## Calculated maximum atomic spin moment and maximum gap near the Fermi level of lead-doped crystals

The table below lists the calculated maximum atomic spin moment and maximum gap near the Fermi level of 8 lead-doped crystals, obtained with r2SCAN in VASP. The crystal structures had been relaxed beforehand with PBEsol.

```
crystal	crystal structure	defect	max. spin moment of an atom (μB)	max. gap near the Fermi level (eV)
NaBr	rock salt	Pb-doped, cell of 32 atoms	0.48	4.415
Li3PO4	P-43n	Pb-doped, cell of 32 atoms	0.60	3.236
LiCSN	P6_3mc	Pb-doped, cell of 32 atoms	0.25	2.658
Sc3InO6	R3	Pb-doped, cell of 40 atoms	0.24	2.193
Sc2AlGaO6	R3	Pb-doped, cell of 40 atoms	0.21	2.122
AlGaO3	C2/m	Pb-doped, cell of 30 atoms	0.18	1.735
RbAgO	I4/mmm	Pb-doped, cell of 36 atoms	0.20	1.364
YAl5N6	P3m1	Pb-doped, cell of 36 atoms	0.20	0.888
```

There is a general trend for the maximum gap near the Fermi level to be larger where the maximum atomic spin moment is larger. Not every crystal follows this pattern. Compare Pb-doped YAl5N6 and Pb-doped AlGaO3, whose maximum atomic spin moment values are 0.20 μB and 0.18 μB, respectively. Although the maximum atomic spin moment of Pb-doped YAl5N6 is larger, its maximum gap near the Fermi level (0.888 eV) is smaller than that of Pb-doped AlGaO3 (1.735 eV). Taken as a group, the 3 crystals that contain aluminium show a mean maximum atomic spin moment of 0.20 μB. For the remaining crystals the mean is 0.35 μB.